Table of formation energy, band gap and mean nearest-neighbour distance: crystals that contain scandium

For this table we calculated the formation energy, band gap and mean nearest-neighbour distance of 10 crystals that contain scandium, using PBE as implemented in VASP 6.6.1.

```
crystal      structure  formation energy (eV/atom)  band gap (eV)  mean nearest-neighbour distance (Å)
Lu3ScAg4         Im-3m                      −0.330            0.0                                 3.06
ScHfCo2          Pm-3m                      −0.410            0.0                                 2.70
ScNiSi            Pnma                      −0.888            0.0                                 2.48
YSc2AlN4           R3m                      −1.575            0.2                                 2.24
La3ScCo4Te4      P-43m                      −0.704            0.4                                 2.75
ScInSe3             Cm                      −1.039            0.6                                 2.65
Sc2Ga3InN6        Amm2                      −0.517            0.6                                 2.11
Sc2GaInN4         Fmmm                      −0.811            1.4                                 2.21
Sc2AlGaS6           R3                      −1.274            1.5                                 2.42
ScAlO3            P3m1                      −3.124            3.2                                 1.88
```

On the whole, mean nearest-neighbour distance and band gap move in opposite directions here: a larger mean nearest-neighbour distance usually comes with a smaller band gap. The trend does not hold for La3ScCo4Te4 and ScNiSi. La3ScCo4Te4 has a larger mean nearest-neighbour distance than ScNiSi (2.75 Å and 2.48 Å). Its band gap of 0.4 eV is still larger than the 0.0 eV of ScNiSi. Grouping the rows helps here: the crystals that contain aluminium, 3 in all, have a mean band gap of 1.6 eV, and the others have a mean of 0.4 eV.

The band gaps here come from PBE, which usually underestimates them compared with measurement.